Listed here are 10 sheets that contain boron together with their band gap, electron affinity and mean nearest-neighbour distance, each obtained from an LDA calculation in CP2K.

| crystal | form | band gap (eV) | electron affinity (eV) | mean nearest-neighbour distance (Å) |
|---|---|---|---|---|
| AlBSb2 | single layer | 0.86 | 4.1 | 2.233 |
| AlBAs2 | single layer | 1.54 | 3.6 | 2.036 |
| AlBP2 | single layer | 1.63 | 3.8 | 1.948 |
| BP | single layer | 0.83 | 4.6 | 1.834 |
| B4P3N | single layer | 1.45 | 4.1 | 1.633 |
| Al3BN4 | single layer | 3.42 | 2.2 | 1.605 |
| B2PN | single layer | 1.76 | 3.5 | 1.548 |
| AlBN2 | single layer | 4.09 | 1.5 | 1.524 |
| B4PN3 | 2 layers | 2.77 | 3.4 | 1.502 |
| AlB3N4 | single layer | 4.45 | 1.4 | 1.486 |

Crystals with a larger electron affinity mostly have a smaller band gap. Not every pair follows the pattern. For AlBP2 and AlBAs2, the electron affinities are 3.8 eV and 3.6 eV, so AlBP2 has the larger electron affinity, yet the band gaps are 1.63 eV and 1.54 eV, and the band gap of AlBP2 is the larger one.